Calculated maximum zone-centre phonon frequencies without LO shift for crystals of space group P3m1 that contain tin

For 13 crystals of space group P3m1 that contain tin I have put together the maximum zone-centre phonon frequencies without LO shift below. None of these numbers are measured. They come from PET-OMAD-S calculations run in UPET 0.3.1. The mean atomic mass column did not need any calculation, since it comes straight from the chemical formula.

| crystal | mean atomic mass (u) | max. phonon at Γ, no LO shift (cm⁻¹) |
|---|---|---|
| Cu3Au3Sn5Bi | 132.0 | 220 |
| Ge2SnPb3C2 | 113.7 | 551 |
| Ag9Sn5 | 111.7 | 170 |
| SiGe7Sn4 | 84.3 | 352 |
| Si2Ge3Sn3 | 78.8 | 364 |
| SiGe2Sn | 73.0 | 351 |
| Nb3Ge2SnC2 | 70.8 | 664 |
| Si3Ge2Sn | 58.0 | 451 |
| TaSi3SnC3 | 52.5 | 879 |
| Si4Ge3Sn2C3 | 50.3 | 730 |
| Si7Sn3C2 | 48.1 | 775 |
| Si3Sn2C3 | 44.7 | 1025 |
| Si3SnC4 | 31.4 | 883 |

The maximum zone-centre phonon frequency without LO shift ranges from 170 cm⁻¹ for Ag9Sn5 up to 1025 cm⁻¹ for Si3Sn2C3. On the whole, the maximum zone-centre phonon frequency without LO shift goes down as the mean atomic mass goes up: where the mean atomic mass is higher, the maximum zone-centre phonon frequency without LO shift is mostly lower. An example that does not fit is Ge2SnPb3C2, whose mean atomic mass of 113.7 u is higher than the 73.0 u of SiGe2Sn, while its maximum zone-centre phonon frequency without LO shift, at 551 cm⁻¹, is higher than the 351 cm⁻¹ of SiGe2Sn.